### Crystals that contain zinc: calculated maximum atomic spin moment and band gap

We calculated the maximum atomic spin moment and band gap of 7 crystals that contain zinc with PBE+U, using GPAW, and collect the results in the table below. All calculations were performed on structures that had previously been relaxed with PBE.

| crystal | max. spin moment of an atom (μB) | band gap (eV) |
|---|---|---|
| ZnCoO2 (R-3m) | 2.6 | 1.033 |
| TiMnZn2O6 (P4/mmm) | 3.1 | 0.000 |
| ZnCoO2 (P3m1) | 2.6 | 0.359 |
| CaZnFe4O8 (R3m) | 4.1 | 0.980 |
| MnZnSO (P3m1) | 4.5 | 0.631 |
| MnZnO2 (Pmc2_1) | 4.5 | 0.000 |
| ZnCuSn2O6 (R3) | 0.6 | 0.000 |

Within this set, the maximum atomic spin moment and the band gap show no clear relation to each other.